Calculated density and maximum zone-centre phonon frequency without LO shift are tabulated for 6 crystals of space group P-43m that contain carbon. Calculations were done with r2SCAN in VASP 6.6.1.

```
crystal  density (g/cm³)  max. phonon at Γ, no LO shift (cm⁻¹)
Sn5C3                6.4                                479.66
Ge5C3                5.7                                616.44
Si4GeC3              3.6                                665.49
Si5C3                2.9                                688.07
Si3C5                3.3                                915.87
SiC7                 3.4                               1250.11
```

Sn5C3 has the highest density in the table, at 6.4 g/cm³. Si5C3 has the lowest, at 2.9 g/cm³. A tendency is seen: as the density rises, the maximum zone-centre phonon frequency without LO shift mostly falls. Compare SiC7 (density 3.4 g/cm³, maximum zone-centre phonon frequency without LO shift 1250.11 cm⁻¹) with Si5C3 (density 2.9 g/cm³, maximum zone-centre phonon frequency without LO shift 688.07 cm⁻¹). SiC7 has the higher density, yet the higher maximum zone-centre phonon frequency without LO shift. For the series Si5C3 2.9 g/cm³, Ge5C3 5.7 g/cm³, Sn5C3 6.4 g/cm³, one element is replaced by the next heavier member of its group each time. The density rises at every step.